# Computed formation energies for crystals that contain tin

Below are the formation energies of 12 crystals that contain tin, obtained from PBEsol calculations in VASP 6.6.1. The mean atomic mass requires no calculation, since the formula alone fixes it.

| crystal | structure | formation energy (eV/atom) | mean atomic mass (u) |
|---|---|---|---|
| NbGe2Sn | P-4m2 | 0.57 | 89.2 |
| Zr2Ge2SnC | P3m1 | 0.20 | 76.4 |
| Ag2AuSn2 | Aea2 | 0.04 | 130.0 |
| ZnSnSbP | Pmm2 | -0.04 | 84.2 |
| MnNi2Sn | Heusler | -0.18 | 72.8 |
| InCu2Pd2SnBi2 | P3m1 | -0.19 | 123.9 |
| ZnAu2SnSe4 | I-42m | -0.19 | 111.7 |
| ZrNi2Sn | Heusler | -0.57 | 81.8 |
| Sn2SeO3 | R-3m | -1.26 | 60.7 |
| Mg4GeSnSe4O4 | Cm | -1.45 | 47.7 |
| Zn2Sn3O8 | C2/m | -1.60 | 47.3 |
| SrCaNbSnO6 | P4mm | -2.56 | 43.5 |

Ordered by formation energy, the crystals fall roughly into the same order of mean atomic mass. Zr2Ge2SnC is an exception: its formation energy is higher than that of InCu2Pd2SnBi2 (0.20 eV/atom against -0.19 eV/atom), yet its mean atomic mass is lower (76.4 u against 123.9 u).